## Sheets that contain gallium: layer spacing, band gap, mean nearest-neighbour distance and interlayer binding energy

Calculated layer spacing, band gap, mean nearest-neighbour distance and interlayer binding energy are tabulated for 12 sheets that contain gallium. Calculations were done with PBE+D3(BJ) in GPAW 26.7.0.

```
crystal,form,layer spacing (Å),band gap (eV),mean nearest-neighbour distance (Å),binding energy of the two layers (J/m²)
GaTlTeSe,"turned 180°, Te over Ga",8.3713,0.0,2.66,0.32
GaCBr,"turned 180°, Br over Ga",10.2140,0.0,2.08,0.28
GaInTe2,"parallel, Te over a hollow",8.4786,0.8,2.69,0.31
GaTe,"parallel, Te over a hollow",8.3053,0.9,2.56,0.30
Ga2TeSe,"turned 180°, Se over Ga",8.1601,1.0,2.52,0.30
GaInTeSe,"parallel, Te over In",8.3204,1.1,2.64,0.30
GaInSe2,"turned 180°, Se over Se",8.8669,1.3,2.57,0.19
GaInSeS,"parallel, S over Se",8.7188,1.4,2.51,0.19
GaSe,"turned 180°, Se over Ga",8.0058,1.5,2.47,0.29
GaInS2,"turned 180°, S over S",8.5860,1.6,2.45,0.19
Ga2SeS,"turned 180°, Se over S",8.4827,1.8,2.42,0.19
GaS,"parallel, S over Ga",7.7281,2.1,2.36,0.28
```

The mean band gap is 1.7 eV for the 4 crystals that contain sulfur and 0.8 eV for all others. Where the interlayer binding energy is higher, the band gap is usually smaller. Compare Ga2TeSe (interlayer binding energy 0.30 J/m², band gap 1.0 eV) with GaCBr (interlayer binding energy 0.28 J/m², band gap 0.0 eV). Ga2TeSe has the higher interlayer binding energy, yet the larger band gap. The tendency is also broken by GaS and GaInSe2. The interlayer binding energy of GaS is higher than that of GaInSe2 (0.28 J/m² compared with 0.19 J/m²), yet GaS shows a larger band gap (2.1 eV compared with 1.3 eV).